Films that contain tin: electron affinity, minimum direct gap and ionisation energy

Listed here are 10 films that contain tin together with their electron affinity, minimum direct gap and ionisation energy. The values were computed with LDA in VASP. The structures used were those relaxed previously with PBE, a separate method.

```
crystal         crystal structure             film  electron affinity (eV)  minimum direct gap (eV)  ionisation energy (eV)
SnPb4S5(100)               I4/mmm            8.5 Å                    3.69                     1.14                   4.774
SnPbSe2(11-20)               R-3m            8.7 Å                    4.03                     0.89                   4.820
Cs2SnI6(111)                Fm-3m           20.9 Å                    5.63                     0.26                   5.894
Ge4SnTe4S(010)                 Cm            6.3 Å                    4.52                     0.64                   5.159
SiGe2Sn(001)                 C2/m  7.1 Å, H-capped                    3.93                     0.89                   4.823
SnS(110)                     Pnma            3.8 Å                    4.55                     1.06                   5.479
Si4GeSn(010)                 Imm2  8.1 Å, H-capped                    3.82                     0.80                   4.618
Sn2Sb2Se5(010)                 Cm           11.8 Å                    4.12                     0.89                   4.995
Sn2SeS(100)                Pmn2_1            6.2 Å                    4.58                     0.94                   5.384
ZnSnO3(0001)                  R-3            9.5 Å                    5.40                     1.89                   7.279
```

- The data show that a higher ionisation energy is usually found alongside a larger electron affinity.
- Compared with SiGe2Sn(001), SnPbSe2(11-20) has a larger electron affinity, 4.03 eV against 3.93 eV. Its ionisation energy, however, is lower: 4.820 eV against 4.823 eV.
- The highest ionisation energy in the table is that of ZnSnO3(0001), at 7.279 eV, and the lowest is that of Si4GeSn(010), at 4.618 eV.